**Density of states near the Fermi level, defect formation energy and maximum shift of a host atom of point defects in crystals that contain titanium**

I ran PBEsol calculations in VASP for 6 point defects in crystals that contain titanium, and the table gives the resulting density of states near the Fermi level, defect formation energy and maximum shift of a host atom.

| crystal | crystal structure | defect | DOS within 0.4 eV of the Fermi level (states/eV per atom) | defect formation energy (eV) | max. shift of a host atom (Å) |
|---|---|---|---|---|---|
| TiNbAl2Ru4 | P4/mmm | Nb vacancy, cell of 31 atoms | 0.729 | 4.8 | 0.046 |
| TiAlCu6 | Pmm2 | Cu vacancy (site 1 of 4), cell of 31 atoms | 0.475 | 1.2 | 0.119 |
| TiNbCo4 | F-43m | Ti-on-Nb antisite, cell of 24 atoms | 1.441 | -0.4 | 0.028 |
| HfTiN2 | P4/mmm | Hf-on-Ti antisite, +2% biaxial strain in the (001) plane, cell of 32 atoms | 0.380 | -0.3 | 0.066 |
| Ba2TiMoO6 | P4/mmm | O vacancy (next to 1 Mo and 1 Ti), cell of 29 atoms | 0.288 | 5.5 | 0.129 |
| TiNbC2 | R-3m | Ti vacancy, cell of 27 atoms | 0.275 | 7.0 | 0.078 |

The maximum shift of a host atom ranged from 0.028 Å for the Ti-on-Nb antisite in TiNbCo4 up to 0.129 Å for the O vacancy in Ba2TiMoO6. There was a general tendency for a higher density of states near the Fermi level to go with a smaller maximum shift of a host atom.

One exception was the Cu vacancy in TiAlCu6: its density of states near the Fermi level was higher than that of the Hf-on-Ti antisite in HfTiN2 (0.475 states/eV per atom against 0.380 states/eV per atom), yet its maximum shift of a host atom was larger (0.119 Å against 0.066 Å). I split the table into the 3 crystals that contain niobium and the remainder. The mean maximum shift of a host atom was 0.051 Å for the first group and 0.105 Å for the second. Defect energies were computed for neutral defects, with atoms exchanged with the pure elements.